Listed below are 12 crystals of space group R3m with their elastic constant C33, elastic constant C44 and formation energy, each worked out in MACE with MACE-MPA-0.

| crystal | C33 (GPa) | C44 (GPa) | formation energy (eV/atom) |
|---|---|---|---|
| TaSiC2 | 226.6 | 42 | 0.0480 |
| Si9Ge5 | 159.8 | 40 | 0.0182 |
| B4As2PN | 370.8 | 53 | 0.0133 |
| LiAu2Sn2Pb | 61.1 | 13 | -0.2588 |
| Be3HgTe2S2 | 123.2 | 25 | -0.3850 |
| ZnSiN2 | 367.8 | 68 | -0.5412 |
| NaSbTeSe | 39.1 | 13 | -0.5638 |
| TiNbC | 235.7 | 1 | -0.5835 |
| Mg2Hg2SeS3 | 82.2 | 14 | -0.7441 |
| ZnS | 130.8 | 26 | -0.8152 |
| InAsO3 | 93.8 | 16 | -1.5317 |
| MgScGa3CdO8 | 275.3 | 50 | -2.2941 |

The elastic constant C44 ranges from 1 GPa for TiNbC up to 68 GPa for ZnSiN2. The elastic constant C33 and the elastic constant C44 mostly go up together in this table: a higher elastic constant C33 usually comes with a higher elastic constant C44.

TiNbC goes against this: its elastic constant C33 is higher than that of Be3HgTe2S2 (235.7 GPa against 123.2 GPa), yet its elastic constant C44 is lower (1 GPa against 25 GPa). Taking the 3 crystals that contain silicon on their own, their elastic constant C44 averages 50 GPa. For the remaining crystals the mean is 23 GPa.